**Calculated volume per atom and density of crystals of space group Pm-3m**

Using revPBE as implemented in VASP, we obtain the volume per atom and density of 10 crystals of space group Pm-3m, shown in the table. Only the mean atomic mass derives from the formula itself, not from the calculations.

| crystal | volume per atom (Å³) | density (g/cm³) | mean atomic mass (u) |
|---|---|---|---|
| Na | 42.35 | 0.9 | 23 |
| B | 6.77 | 2.7 | 11 |
| P | 14.69 | 3.5 | 31 |
| V | 14.97 | 5.7 | 51 |
| Sb | 30.40 | 6.7 | 122 |
| Tl | 36.19 | 9.4 | 204 |
| Hf | 25.32 | 11.7 | 178 |
| Ta | 20.93 | 14.4 | 181 |
| Au | 21.28 | 15.4 | 197 |
| Pt | 18.26 | 17.7 | 195 |

A higher mean atomic mass largely goes together with a higher density, though not for every pair of crystals. Compared with Ta, Tl has a higher mean atomic mass (204 u against 181 u) but a lower density (9.4 g/cm³ against 14.4 g/cm³), contrary to the trend. The larger volume per atom of Tl, 36.19 Å³ compared with 20.93 Å³ for Ta, explains why it falls below Ta in density even though its atoms are heavier. Density is the mean atomic mass divided by this volume. With 17.7 g/cm³, Pt tops the table in density, and Na comes last with 0.9 g/cm³.

Volumes from revPBE usually exceed measured values slightly, so the resulting densities are slightly too low.